Calculated minimum direct gaps of crystals of four elements

For 9 crystals of four elements, the minimum direct gaps were calculated in VASP with MS1, and the table collects the results. The structures had been relaxed beforehand with HSE06. The mean atomic mass followed directly from the chemical formula.

| crystal | structure | minimum direct gap (eV) | mean atomic mass (u) |
|---|---|---|---|
| SiGeN2O | Cc | 4.46 | 28.9 |
| BaTiAl2O6 | R32 | 2.03 | 33.5 |
| BaZrAl2O6 | R32 | 3.61 | 37.9 |
| BaHfAl2O6 | R32 | 3.61 | 46.6 |
| Sr2ZrSnO6 | P4/mmm | 3.64 | 48.1 |
| Cd2SiSnP4 | I-4 | 1.67 | 61.9 |
| Zn2Cd2SeS3 | R3m | 1.60 | 66.3 |
| ZrSnPb2O6 | Pmm2 | 3.07 | 72.0 |
| Zn2Hg2SeS3 | R3m | 0.49 | 88.4 |

The minimum direct gap ranged from 0.49 eV for Zn2Hg2SeS3 to 4.46 eV for SiGeN2O. A larger minimum direct gap tended to go with a lower mean atomic mass. A counterexample was Sr2ZrSnO6 compared with BaTiAl2O6. Its minimum direct gap of 3.64 eV exceeded the 2.03 eV of BaTiAl2O6, but its mean atomic mass of 48.1 u was higher than the 33.5 u of BaTiAl2O6. A further exception appeared when ZrSnPb2O6 was compared with Cd2SiSnP4. Despite the larger minimum direct gap of ZrSnPb2O6 (3.07 eV, against 1.67 eV for Cd2SiSnP4), the mean atomic mass of ZrSnPb2O6 came out higher: 72.0 u for ZrSnPb2O6 and 61.9 u for Cd2SiSnP4. Across the table, the 6 crystals that contain oxygen had a mean minimum direct gap of 3.40 eV, and the others one of 1.25 eV.